Maximum atomic spin moment and band gap of crystals of space group I4/m that contain oxygen

The following table gathers 10 crystals of space group I4/m that contain oxygen, together with their maximum atomic spin moment and band gap as calculated at the r2SCAN+rVV10 level in VASP 6.6.1. Before these calculations, all structures were relaxed with a different method, r2SCAN.

```
crystal,max. spin moment of an atom (μB),band gap (eV)
Sr2NiTeO6,1.70,1.7
Sr2NiMoO6,1.67,1.7
CrHO2,2.90,1.3
Sr2NiSeO6,1.68,1.1
Sr2NiSO6,1.71,0.9
Sr2CuTeO6,0.68,0.8
Sr2RuSnO6,1.52,0.3
Sr2HfRuO6,1.48,0.0
Sr2NbRuO6,0.82,0.0
Sr2TiRuO6,1.46,0.0
```

There is a general tendency in the table for the maximum atomic spin moment to increase as the band gap increases. You can see an exception in Sr2NiMoO6 and Sr2NiSO6: Sr2NiMoO6 has the larger band gap of the two, 1.7 eV compared with 0.9 eV, and still its maximum atomic spin moment (1.67 μB) is smaller than that of Sr2NiSO6 (1.71 μB). Compare also Sr2CuTeO6 with Sr2HfRuO6. Although Sr2CuTeO6 has the larger band gap, 0.8 eV as opposed to 0.0 eV, the maximum atomic spin moment of Sr2CuTeO6 is smaller: 0.68 μB against 1.48 μB for Sr2HfRuO6.